## Crystals of space group P3m1 and their elastic constant C11, elastic constant C13 and longitudinal speed of sound

The elastic constant C11, elastic constant C13 and longitudinal speed of sound shown here for 19 crystals of space group P3m1 were not measured but calculated, with Stillinger-Weber as implemented in LAMMPS.

```
crystal       C11 (GPa)  C13 (GPa)  longitudinal speed of sound (km/s)
Zn2HgS3           127.5         63                               4.688
Cd8TeSe4S3         99.9         30                               4.236
Cd7HgTe2S6         98.8         34                               4.211
Cd4TeSeS2          92.9         31                               4.159
Zn3Cd3Te5S         81.7         32                               3.736
Zn3Cd3Te5Se        81.5         33                               3.724
Zn4TeSe3          139.9         46                               4.704
ZnHg2Te3           73.8         32                               3.029
Zn3HgS4           119.3         64                               4.742
Cd4Hg2Se5S         94.2         33                               3.751
Cd4TeS3           101.0         32                               4.389
Zn3Cd5SeS7        128.2         43                               5.095
Zn3TeS2           190.4         69                               5.746
Cd2HgSe3           91.4         32                               3.664
Cd6Te3Se2S         82.3         29                               3.769
Hg6Te2Se3S         70.5         36                               2.956
ZnHg3Se4           89.1         38                               3.279
Cd4Hg2Te3Se3       76.8         30                               3.377
Cd5HgTe3S3         80.1         32                               3.727
```

The longitudinal speed of sound ranged from 2.956 km/s for Hg6Te2Se3S to 5.746 km/s for Zn3TeS2. The longitudinal speed of sound and the elastic constant C11 tended to rise together: where the longitudinal speed of sound was higher, the elastic constant C11 was usually higher as well. This did not hold for Cd5HgTe3S3 and ZnHg3Se4. The longitudinal speed of sound of Cd5HgTe3S3, 3.727 km/s, exceeded that of ZnHg3Se4, 3.279 km/s, but the elastic constant C11 of Cd5HgTe3S3 was lower, at 80.1 GPa against 89.1 GPa. Separating the 10 crystals that contain mercury from the others gave a mean longitudinal speed of sound of 3.742 km/s for the former and 4.395 km/s for the latter.